# Data on surface energy and mean nearest-neighbour distance for films with (11-20) faces

The table lists surface energy and mean nearest-neighbour distance for 10 films with (11-20) faces, calculated with LDA in GPAW.

```
crystal          crystal structure    film  surface energy (J/m²)  mean nearest-neighbour distance (Å)
NaAlSeS(11-20)                 R3m  16.2 Å                  0.597                               2.4734
Cd3Te2Se(11-20)               P3m1   6.7 Å                  0.379                               2.6437
GaP(11-20)                wurtzite   5.7 Å                  0.935                               2.3272
TaN(11-20)                 WC type   4.4 Å                  3.699                               2.0842
GeSn2C(11-20)                  R3m   5.8 Å                  0.490                               2.1668
NaYF4(11-20)                  R-3m   7.7 Å                  0.650                               2.1576
ZrB2(11-20)                 P6/mmm   7.8 Å                  3.994                               1.9844
GaAuTe2(11-20)                P3m1   6.6 Å                  0.258                               2.6227
AlInSbN(11-20)                 R3m   7.7 Å                  0.406                               2.0916
HfTaC2(11-20)                 R-3m   9.5 Å                  4.005                               2.1485
```

Of all entries, HfTaC2(11-20) has the highest surface energy, 4.005 J/m², and GaAuTe2(11-20) the lowest surface energy, 0.258 J/m². Crystals with a larger mean nearest-neighbour distance tend to have a lower surface energy.

An exception is GaP(11-20): its mean nearest-neighbour distance is larger than that of AlInSbN(11-20) (2.3272 Å against 2.0916 Å), but its surface energy is higher (0.935 J/m² against 0.406 J/m²). Mean nearest-neighbour distance: 2.1485 Å (HfTaC2(11-20)) against 2.0842 Å (TaN(11-20)). Surface energy: 4.005 J/m² (HfTaC2(11-20)) against 3.699 J/m² (TaN(11-20)). Here too the mean nearest-neighbour distance of HfTaC2(11-20) is larger and its surface energy is higher, contrary to the tendency. For NaYF4(11-20) and HfTaC2(11-20), the mean nearest-neighbour distance is 2.1576 Å and 2.1485 Å respectively, nearly the same, whereas the surface energy is 0.650 J/m² and 4.005 J/m².